Using FLEUR with LDA, we calculated the densities of states near the Fermi level of 14 crystals that contain zirconium. Here are the numbers. Before these calculations, all structures were relaxed with PBEsol. The mean atomic mass in the table comes straight from the formula, not from the calculations.

| crystal | mean atomic mass (u) | DOS within 0.2 eV of the Fermi level (states/eV per atom) |
|---|---|---|
| Zr2Ta3 (R-3m) | 145 | 1.66 |
| ZrSi2 (Fddd) | 49 | 0.34 |
| ZrHf2CN2 (P-3m1) | 81 | 0.28 |
| Zr3Mo3Si2 (R32) | 77 | 1.07 |
| ZrHfSi2 (Pmmn) | 81 | 0.42 |
| ZrVSiGe (Pmm2) | 61 | 0.56 |
| Zr3Hg (Pm-3n) | 119 | 0.70 |
| ZrAg5 (F-43m) | 105 | 0.65 |
| ZrFe2Si2 (I4/mmm) | 52 | 0.80 |
| ZrTaN2 (P4/mmm) | 75 | 0.39 |
| Ba2Zr2Te3Se3 (Amm2) | 108 | 0.24 |
| ZrW2 (cubic Laves) | 153 | 0.47 |
| ZrNi2 (cubic Laves) | 70 | 1.02 |
| ZrHf3N4 (Pm-3m) | 85 | 0.31 |

For the density of states near the Fermi level, the range runs from 0.24 states/eV per atom for Ba2Zr2Te3Se3 up to 1.66 states/eV per atom for Zr2Ta3. Comparing the density of states near the Fermi level with the mean atomic mass across the table shows no clear pattern. The 3 crystals that contain nitrogen have a mean density of states near the Fermi level of 0.33 states/eV per atom, compared with 0.72 states/eV per atom for the others.